**Results for point defects in crystals that contain indium: maximum gap near the Fermi level and maximum atomic spin moment**

The maximum gap near the Fermi level and maximum atomic spin moment of 18 point defects in crystals that contain indium were computed in VASP 6.6.1 at the PBEsol level and are listed here.

```json
[
  {"crystal": "InSb", "crystal structure": "zinc blende", "defect": "25% Gd", "max. gap near the Fermi level (eV)": 0.4, "max. spin moment of an atom (μB)": 6.82},
  {"crystal": "Ga3InP4", "crystal structure": "P-43m", "defect": "Co-doped, cell of 32 atoms", "max. gap near the Fermi level (eV)": 0.3, "max. spin moment of an atom (μB)": 1.27},
  {"crystal": "LiIn2CuSe4", "crystal structure": "I-4", "defect": "12.5% Ti", "max. gap near the Fermi level (eV)": 0.7, "max. spin moment of an atom (μB)": 0.69},
  {"crystal": "ScInSi2O7", "crystal structure": "C2", "defect": "4.76% N", "max. gap near the Fermi level (eV)": 2.1, "max. spin moment of an atom (μB)": 0.50},
  {"crystal": "Al2In5N7", "crystal structure": "C2", "defect": "Al vacancy, cell of 27 atoms", "max. gap near the Fermi level (eV)": 0.3, "max. spin moment of an atom (μB)": 0.46},
  {"crystal": "Al4GaInN6", "crystal structure": "Cm", "defect": "Al vacancy (site 2 of 4), cell of 35 atoms", "max. gap near the Fermi level (eV)": 1.8, "max. spin moment of an atom (μB)": 0.43},
  {"crystal": "ScInO3", "crystal structure": "R-3", "defect": "In vacancy, cell of 39 atoms", "max. gap near the Fermi level (eV)": 3.1, "max. spin moment of an atom (μB)": 0.42},
  {"crystal": "CaIn2O4", "crystal structure": "spinel", "defect": "Ca vacancy, cell of 27 atoms", "max. gap near the Fermi level (eV)": 1.8, "max. spin moment of an atom (μB)": 0.38},
  {"crystal": "Al2GaInO6", "crystal structure": "R3", "defect": "Al vacancy (site 1 of 2), cell of 39 atoms", "max. gap near the Fermi level (eV)": 2.8, "max. spin moment of an atom (μB)": 0.34},
  {"crystal": "In2S3", "crystal structure": "Cc", "defect": "12.5% Mg", "max. gap near the Fermi level (eV)": 0.7, "max. spin moment of an atom (μB)": 0.33},
  {"crystal": "Sr2In2O5", "crystal structure": "Ima2", "defect": "5% P", "max. gap near the Fermi level (eV)": 0.2, "max. spin moment of an atom (μB)": 0.27},
  {"crystal": "ZnIn2Se4", "crystal structure": "I-4", "defect": "In vacancy (site 1 of 2), cell of 34 atoms", "max. gap near the Fermi level (eV)": 0.3, "max. spin moment of an atom (μB)": 0.25},
  {"crystal": "In2O3", "crystal structure": "Ia-3", "defect": "In vacancy (site 2 of 2), cell of 39 atoms", "max. gap near the Fermi level (eV)": 1.2, "max. spin moment of an atom (μB)": 0.25},
  {"crystal": "ScInCu2O4", "crystal structure": "P-3m1", "defect": "In vacancy, −1% biaxial strain in the (0001) plane, cell of 31 atoms", "max. gap near the Fermi level (eV)": 1.6, "max. spin moment of an atom (μB)": 0.23},
  {"crystal": "NaInF4", "crystal structure": "R-3m", "defect": "Cd-doped, cell of 24 atoms", "max. gap near the Fermi level (eV)": 3.9, "max. spin moment of an atom (μB)": 0.20},
  {"crystal": "GaInO3", "crystal structure": "C2/m", "defect": "12.5% Zn", "max. gap near the Fermi level (eV)": 1.5, "max. spin moment of an atom (μB)": 0.16},
  {"crystal": "AlGa2In2P5", "crystal structure": "R3m", "defect": "Ga vacancy (site 1 of 2), cell of 29 atoms", "max. gap near the Fermi level (eV)": 0.5, "max. spin moment of an atom (μB)": 0.12},
  {"crystal": "ScGa2InO6", "crystal structure": "R3", "defect": "25% Zn", "max. gap near the Fermi level (eV)": 2.7, "max. spin moment of an atom (μB)": 0.11}
]
```

The maximum gap near the Fermi level does not follow the maximum atomic spin moment in any clear way here. InSb with 25% Gd has the largest maximum atomic spin moment, 6.82 μB, while ScGa2InO6 with 25% Zn has the smallest, 0.11 μB.